## Table of density and mean nearest-neighbour distance for crystals of three elements

The table below lists density and mean nearest-neighbour distance for 8 crystals of three elements, calculated with PET-OMat-S in UPET 0.3.1. Unlike the other columns, mean atomic mass follows from the formula alone.

\begin{tabular}{lrrr}
\hline
crystal & density (g/cm³) & mean nearest-neighbour distance (Å) & mean atomic mass (u) \\
\hline
AgGaS2 (Ama2) & 4.5 & 2.3437 & 60.43 \\
Nb2FeCo3 (P6\_3/mmc) & 9.1 & 2.5081 & 69.74 \\
MnRh2Si (I4/mmm) & 9.0 & 2.5929 & 72.21 \\
TaNb4P5 (P-6m2) & 7.3 & 2.5508 & 70.74 \\
AlI3O9 (P6\_3) & 4.8 & 1.8420 & 42.44 \\
Ru6GeAs (R-3m) & 10.9 & 2.5132 & 94.25 \\
Ga3AlN4 (C2/m) & 6.4 & 2.0902 & 36.52 \\
Nb2SeS (P-6m2) & 7.3 & 2.5624 & 74.21 \\
\hline
\end{tabular}

In most pairs of crystals, the one with the larger mean nearest-neighbour distance also has the higher mean atomic mass. MnRh2Si and Ru6GeAs run against this tendency. MnRh2Si has the larger mean nearest-neighbour distance, 2.5929 Å against 2.5132 Å, yet its mean atomic mass is lower: 72.21 u against 94.25 u.